The following table gives the volume per atom, formation energy and density for 8 crystals that contain aluminium. Every entry is the result of a PET-OMAD-S calculation performed with UPET. Some of these crystals exist only on paper, and calculations of this kind cannot settle whether all of them can be made.

| crystal | structure | volume per atom (Å³) | formation energy (eV/atom) | density (g/cm³) |
|---|---|---|---|---|
| AlSbP2 | P3m1 | 25.185 | -0.0243 | 3.5 |
| AlGa2In3As3P3 | Cm | 24.074 | -0.2511 | 4.8 |
| LiAl2Hg2 | P4/nmm | 20.896 | -0.0431 | 7.3 |
| AlBSbP | R3m | 19.204 | -0.0886 | 4.1 |
| Ta2AlGe | Immm | 16.414 | -0.1545 | 11.7 |
| Ti2TaAl2W3 | C2 | 15.639 | -0.1378 | 11.7 |
| Al4Rh3Ir | Im-3m | 13.165 | -1.0567 | 9.6 |
| Sc5AlN6 | C2/m | 10.701 | -1.9278 | 4.3 |

The volume per atom ranges from 10.701 Å³ for Sc5AlN6 to 25.185 Å³ for AlSbP2. By and large, volume per atom and formation energy move in the same direction in this table.

I note an exception in AlGa2In3As3P3 and AlBSbP. Although AlGa2In3As3P3 has a larger volume per atom (24.074 Å³) than AlBSbP (19.204 Å³), its formation energy of -0.2511 eV/atom is lower than the -0.0886 eV/atom found for AlBSbP. If I take only the 3 crystals that contain phosphorus, the mean volume per atom comes to 22.821 Å³. The remaining crystals give a mean of 15.363 Å³.